**Table of films that contain scandium with minimum direct gap and mean nearest-neighbour distance**

This table covers 9 films that contain scandium. For each crystal it gives the minimum direct gap and mean nearest-neighbour distance. The values come from calculations with PBEsol in Quantum ESPRESSO.

```
crystal          crystal structure                    film  minimum direct gap (eV)  mean nearest-neighbour distance (Å)
ScZnAlO4(11-20)                R3m                   6.5 Å                    2.640                                 1.88
Sc3AlN4(010)                  C2/m                   6.2 Å                    1.285                                 1.98
Sc3Al2N5(100)                 C2/m                   8.8 Å                    0.974                                 1.99
Sc2O3(100)                    C2/m                   5.6 Å                    3.805                                 2.02
NaScO2(11-20)                 R-3m                   6.3 Å                    3.142                                 2.07
YScN2(010)                    C2/m                   6.6 Å                    1.056                                 2.12
Sc2AlIn3N6(010)                  –  10 Å, N at the surface                    0.415                                 2.12
Y2ScInN4(11-20)                R3m                   5.0 Å                    0.625                                 2.14
Y2Sc3N5(100)                  C2/m                  19.0 Å                    0.345                                 2.20
```

Compare the mean nearest-neighbour distance with the minimum direct gap. Where the mean nearest-neighbour distance is larger, the minimum direct gap tends to be smaller. An exception is Sc2O3(100). Its mean nearest-neighbour distance of 2.02 Å is larger than the 1.88 Å of ScZnAlO4(11-20). Its minimum direct gap of 3.805 eV is larger than the 2.640 eV of ScZnAlO4(11-20).